## Substitution energy, change in volume per atom and distance to the site's neighbours: calculated values for point defects in crystals that contain calcium

The 8 point defects in crystals that contain calcium in this table are compared by substitution energy, change in volume per atom and distance to the site's neighbours. The calculations used PET-OMAD-S and were run in UPET.

| crystal | crystal structure | defect | substitution energy (eV) | change in volume (%) | mean distance to neighbours (Å) |
|---|---|---|---|---|---|
| CaSi2 | R-3m | Al-doped, cell of 24 atoms | 0.3 | 1.2 | 2.40 |
| CaNi2As2 | I4/mmm | P-doped, cell of 25 atoms | −0.7 | −1.4 | 2.24 |
| CaGaAgSb2 | P3m1 | Lu-doped, cell of 30 atoms | 0.4 | −1.0 | 3.41 |
| CaAl8Au4Si | P4mm | Pt-doped, cell of 28 atoms | −1.0 | −0.5 | 2.48 |
| Ca3Rh4Sn13 | Pm-3n | Pb-doped, cell of 40 atoms | 0.1 | 0.1 | 3.34 |
| CaIn2 | P6_3/mmc | Sr-doped, cell of 36 atoms | 0.0 | 0.8 | 3.51 |
| CaRh2 | cubic Laves | Ta-doped, cell of 24 atoms | 0.5 | −1.7 | 3.04 |
| CaCuP | P6_3/mmc | S-doped, cell of 24 atoms | −0.5 | −0.1 | 2.35 |

The change in volume per atom ranges from −1.7 % for Ta-doped CaRh2 to 1.2 % for Al-doped CaSi2. Sorted by change in volume per atom, the crystals show no systematic order in distance to the site's neighbours.

Here the defects are neutral. In computing their energies, atoms are taken from or returned to the pure elements.